The table below lists the maximum atomic spin moment and maximum gap near the Fermi level of 10 point defects in crystals that contain oxygen, all calculated with PW91 in SIESTA. The structures themselves come from an earlier relaxation with PBEsol, not from the method used for the properties.

<table>
<tr><th>crystal</th><th>crystal structure</th><th>defect</th><th>max. spin moment of an atom (μB)</th><th>max. gap near the Fermi level (eV)</th></tr>
<tr><td>Ca3P2O8</td><td>R-3m</td><td>12.5% Si</td><td>0.22</td><td>5.516</td></tr>
<tr><td>GeSn3O8</td><td>Pmmm</td><td>F interstitial, cell of 25 atoms</td><td>0.68</td><td>0.874</td></tr>
<tr><td>ZrHfSi2O8</td><td>I-4</td><td>N-doped, cell of 24 atoms</td><td>0.64</td><td>2.633</td></tr>
<tr><td>HfTiO4</td><td>P2_1</td><td>25% Nb</td><td>0.33</td><td>2.644</td></tr>
<tr><td>NiO</td><td>R-3m</td><td>N-doped, cell of 28 atoms</td><td>1.32</td><td>0.382</td></tr>
<tr><td>YTaO4</td><td>P2/c</td><td>Y-on-Ta antisite, cell of 24 atoms</td><td>0.47</td><td>3.586</td></tr>
<tr><td>HfO2</td><td>P2_1/c</td><td>Cu-doped, cell of 24 atoms</td><td>0.38</td><td>3.618</td></tr>
<tr><td>Cr2O3</td><td>R-3c</td><td>Cr interstitial, cell of 41 atoms</td><td>2.61</td><td>0.363</td></tr>
<tr><td>KCuO</td><td>I4/mmm</td><td>Cu interstitial, cell of 37 atoms</td><td>0.40</td><td>0.521</td></tr>
<tr><td>NiCO3</td><td>R-3c</td><td>Au-doped, cell of 40 atoms</td><td>1.54</td><td>0.757</td></tr>
</table>

Of all the crystals in the table, the Cr interstitial in Cr2O3 has the largest maximum atomic spin moment, at 2.61 μB, and Ca3P2O8 with 12.5% Si the smallest maximum atomic spin moment, at 0.22 μB. A larger maximum gap near the Fermi level and a smaller maximum atomic spin moment tend to go together in these crystals, even if not every crystal fits the pattern. Not every pair follows this pattern. Compare the F interstitial in GeSn3O8 and the Cu interstitial in KCuO: the F interstitial in GeSn3O8 has the larger maximum gap near the Fermi level, 0.874 eV to 0.521 eV, and still its maximum atomic spin moment, 0.68 μB, is larger than the 0.40 μB of the Cu interstitial in KCuO.